### Crystals that contain scandium and their calculated minimum direct gaps

We calculated the minimum direct gaps of 11 crystals that contain scandium with PBE, using Quantum ESPRESSO, and the results are collected in the following table. The structures entering these calculations had been optimized with PBEsol. Only the mean atomic mass is taken directly from the formula rather than from the calculations.

| crystal | structure | minimum direct gap (eV) | mean atomic mass (u) |
|---|---|---|---|
| YScSi2O7 | C2 | 5.046 | 27.5 |
| Sc2AlGaO6 | R3 | 4.869 | 28.3 |
| Sc2SiGeO7 | Cm | 4.727 | 27.5 |
| LaScO3 | P-3m1 | 2.987 | 46.4 |
| ScAl2Ga2N5 | R3m | 2.646 | 30.8 |
| LuScO3 | I4/mcm | 1.464 | 53.6 |
| Sc4InN5 | R-3m | 1.406 | 36.5 |
| BaSc2ZrO6 | P4/mmm | 1.388 | 41.4 |
| ScAlGaInN4 | P2/m | 1.152 | 39.1 |
| ScGaIn2N4 | Cm | 1.074 | 50.0 |
| ScGaIn4N6 | C2/m | 0.514 | 54.8 |

Among the crystals considered, YScSi2O7 has the largest minimum direct gap (5.046 eV) and ScGaIn4N6 the smallest (0.514 eV). In general, a larger minimum direct gap is accompanied by a lower mean atomic mass. One departure from the trend involves LaScO3 and Sc4InN5: LaScO3 has the larger minimum direct gap of the two (2.987 eV versus 1.406 eV) but the higher mean atomic mass (46.4 u versus 36.5 u).